The maximum atomic spin moment and density of states near the Fermi level of crystals that contain zinc

The following table holds results for 9 crystals that contain zinc, namely their maximum atomic spin moment and density of states near the Fermi level. These were computed with LAK in VASP 6.6.1. The crystal structures used here were relaxed beforehand with PBEsol. Unlike the other columns, the mean atomic mass needs no calculation, since it is fixed by the formula alone.

| crystal | structure | max. spin moment of an atom (μB) | mean atomic mass (u) | DOS within 0.2 eV of the Fermi level (states/eV per atom) |
|---|---|---|---|---|
| ErZnPb | half-Heusler | 2.6 | 146.6 | 1.555 |
| EuZn2BiP | P3m1 | 6.5 | 104.5 | 0.147 |
| EuZn2SbP | P3m1 | 6.5 | 87.1 | 0.191 |
| Mn3Zn4Au | Cmmm | 3.7 | 77.9 | 0.529 |
| EuZn2AsP | P3m1 | 6.4 | 77.7 | 0.339 |
| ZnCo3NiCu3 | P-6m2 | 2.0 | 61.4 | 0.677 |
| Mn3Zn4Cu | Cmmm | 3.6 | 61.2 | 0.530 |
| CaMnZn | P4/nmm | 3.8 | 53.5 | 0.516 |
| ZnCuO2 | P-4m2 | 0.6 | 40.2 | 0.362 |

The density of states near the Fermi level mostly runs against the maximum atomic spin moment, so that a larger maximum atomic spin moment tends to come with a lower density of states near the Fermi level. One exception is Mn3Zn4Cu compared with ZnCuO2: its maximum atomic spin moment is larger, 3.6 μB against 0.6 μB, but its density of states near the Fermi level of 0.530 states/eV per atom is higher than the 0.362 states/eV per atom of ZnCuO2. The 3 crystals that contain phosphorus have a mean maximum atomic spin moment of 6.5 μB, against 2.7 μB for the rest.